Using GPAW 26.7.0 and PW91, I worked out the effective hole mass and minimum direct gap of 9 crystals of three elements. The results are gathered in the table. The geometries were relaxed beforehand, using LDA. Unlike the other values, the mean atomic mass comes straight from the chemical formula.

| crystal | structure | hole mass (mₑ) | minimum direct gap (eV) | mean atomic mass (u) |
|---|---|---|---|---|
| Sr2CaF6 | P-3m1 | 3.2 | 7.5 | 37 |
| K3NaS2 | Fd-3m | 2.7 | 1.9 | 34 |
| LaScO3 | P3m1 | 2.1 | 3.9 | 46 |
| LaLuO3 | P3m1 | 1.2 | 4.4 | 72 |
| LaAlO3 | P3m1 | 1.2 | 2.9 | 43 |
| MgZnSe2 | R3m | 0.3 | 1.8 | 62 |
| Al3As2P | Imm2 | 0.3 | 1.6 | 44 |
| Zn6TeSe5 | R3 | 0.3 | 1.3 | 76 |
| Si4GeSn5 | Imm2 | 0.1 | 0.6 | 78 |

- The effective hole mass and the minimum direct gap largely move in step: the larger the one, the larger the other, as a rule.
- K3NaS2 and LaLuO3 break the pattern. With 2.7 mₑ, K3NaS2 has the larger effective hole mass (against 1.2 mₑ for LaLuO3), while its minimum direct gap of 1.9 eV is smaller than the 4.4 eV of LaLuO3.
- Of all the crystals in the table, Sr2CaF6 has the largest effective hole mass, 3.2 mₑ. The smallest effective hole mass, 0.1 mₑ, belongs to Si4GeSn5.